The table below lists the calculated formation energy, mean nearest-neighbour distance and density of 9 crystals that contain carbon, obtained with SevenNet-0+D3(BJ) in SevenNet. The mean atomic mass is not a calculated result: it follows directly from the formula.

| crystal | structure | mean atomic mass (u) | formation energy (eV/atom) | mean nearest-neighbour distance (Å) | density (g/cm³) |
|---|---|---|---|---|---|
| HfSi6C7 | R3m | 30.79 | -0.2692 | 1.89 | 4.666 |
| SiCO4 | P-6m2 | 17.35 | -1.7217 | 1.43 | 2.122 |
| Si3CO8 | C2 | 18.69 | -2.3513 | 1.53 | 2.670 |
| NaCdCO3F | P-6m2 | 30.63 | -1.7419 | 1.74 | 3.807 |
| Al4C3 | R-3m | 20.57 | -0.1496 | 1.96 | 3.000 |
| Si2CN4 | P2_1/m | 17.74 | -0.5414 | 1.58 | 3.232 |
| Si6GeC7 | R3m | 23.23 | -0.2229 | 1.89 | 3.667 |
| SiC2O6 | C222 | 16.46 | -1.4438 | 1.41 | 2.740 |
| CdAgHCO3 | P-6m2 | 40.19 | -0.6879 | 1.63 | 5.317 |

The mean nearest-neighbour distance ranges from 1.41 Å for SiC2O6 up to 1.96 Å for Al4C3. Mean nearest-neighbour distance and formation energy tend to move together here, a larger mean nearest-neighbour distance mostly coming with a higher formation energy. Against the tendency, Si3CO8 combines a larger mean nearest-neighbour distance than SiC2O6 (1.53 Å against 1.41 Å) with a formation energy that is lower (-2.3513 eV/atom against -1.4438 eV/atom). Turning to NaCdCO3F and Si2CN4, we meet another exception. The mean nearest-neighbour distance is larger for NaCdCO3F (1.74 Å) than for Si2CN4 (1.58 Å), yet the formation energy of NaCdCO3F is lower, at -1.7419 eV/atom compared with -0.5414 eV/atom for Si2CN4.